## Density and mean nearest-neighbour distance across crystals that contain gallium

We calculate the density and mean nearest-neighbour distance of 7 crystals that contain gallium with HSE12s, using VASP, and collect the results below. The formula alone sets the mean atomic mass, so this column is not a calculated result.

```
crystal            density (g/cm³)  mean atomic mass (u)  mean nearest-neighbour distance (Å)
Li2GaRh (F-43m)                5.9                    47                                 2.57
GaInSb2 (P3m1)                 5.6                   107                                 2.70
GaInAs2 (P3m1)                 5.4                    84                                 2.50
GaP (rock salt)                5.0                    50                                 2.55
Zn2GaCuS4 (I-42m)              4.2                    49                                 2.31
ZnBeGaCuS4 (I-4)               3.9                    42                                 2.19
Be2GaCuS4 (I-42m)              3.5                    35                                 2.17
```

GaInSb2 tops the table in mean nearest-neighbour distance with 2.70 Å. Be2GaCuS4 sits at the bottom with 2.17 Å. In general, where the mean nearest-neighbour distance is larger, the density is higher too. One exception is GaInSb2 compared with Li2GaRh. Its mean nearest-neighbour distance is larger (2.70 Å against 2.57 Å), while its density is lower (5.6 g/cm³ against 5.9 g/cm³).